The following 13 crystals that contain oxygen were calculated with PBEsol in SIESTA. The table gives their effective electron mass, mean nearest-neighbour distance and effective hole mass. No calculation is needed for the mean atomic mass, which is fixed by the formula.

```
crystal	structure	electron mass (mₑ)	mean atomic mass (u)	mean nearest-neighbour distance (Å)	hole mass (mₑ)
Ba3Bi2O6	I4/mmm	0.6	84	2.3286	0.18
LuAgO2	R-3m	0.5	79	2.1038	0.73
Zr2Pb3O7	I4/mmm	0.4	76	2.1977	0.52
BaSrHf2O6	Fm-3m	0.4	68	2.2347	1.18
ZnCdSnO4	Pmc2_1	0.1	51	2.1131	2.53
BaNbSbO6	P312	0.6	50	2.0791	1.90
ScAgO2	P6_3/mmc	0.6	46	2.0793	1.51
Mg2Zn5CdO8	P1	0.2	38	1.9872	0.66
Na2Zn2O3	P2_1/c	0.2	32	2.0530	0.68
Si3SnO8	Cmmm	0.3	28	1.8163	1.36
ScAlO3	cubic perovskite	0.6	24	1.9594	0.64
CaZnC2O6	R-3	1.1	23	1.4870	2.18
CO2	P4_12_12	0.9	15	1.3805	1.38
```

Ba3Bi2O6 shows the largest mean nearest-neighbour distance in the table (2.3286 Å). The smallest mean nearest-neighbour distance belongs to CO2 (1.3805 Å). Ranked by mean nearest-neighbour distance, the crystals largely follow the same ranking in mean atomic mass, but the match is not exact. Compare BaSrHf2O6 and LuAgO2: the mean nearest-neighbour distance is 2.2347 Å for BaSrHf2O6 and 2.1038 Å for LuAgO2, so BaSrHf2O6 has the larger mean nearest-neighbour distance. Its mean atomic mass is nevertheless lower, at 68 u against 79 u. The mean nearest-neighbour distance is almost equal for LuAgO2 and ScAgO2, at 2.1038 Å and 2.0793 Å. Their mean atomic mass differs clearly, with 79 u against 46 u.